**Mean nearest-neighbour distance and maximum zone-centre phonon frequency without LO shift of crystals of space group P-3m1**

The following 7 crystals of space group P-3m1 are listed with their mean nearest-neighbour distance and maximum zone-centre phonon frequency without LO shift, as calculated with r2SCAN+rVV10 in the unnamed program. Unlike the other columns, the mean atomic mass is not calculated but taken from the formula of each crystal.

| crystal | mean nearest-neighbour distance (Å) | max. phonon at Γ, no LO shift (cm⁻¹) | mean atomic mass (u) |
|---|---|---|---|
| SnPb2I6 | 3.219 | 144 | 143.8 |
| Mg2Bi2Te5 | 2.927 | 303 | 122.7 |
| HfSeS | 2.605 | 324 | 96.5 |
| Hf3NbS8 | 2.508 | 344 | 73.7 |
| In2Ge2S5 | 2.529 | 327 | 59.5 |
| NbSn3S8 | 2.525 | 341 | 58.8 |
| GaInCu2O4 | 1.897 | 748 | 47.0 |

Among these crystals, the maximum zone-centre phonon frequency without LO shift is highest for GaInCu2O4 and lowest for SnPb2I6, at 748 cm⁻¹ and 144 cm⁻¹ respectively. The order of the crystals by maximum zone-centre phonon frequency without LO shift is the exact reverse of their order by mean nearest-neighbour distance.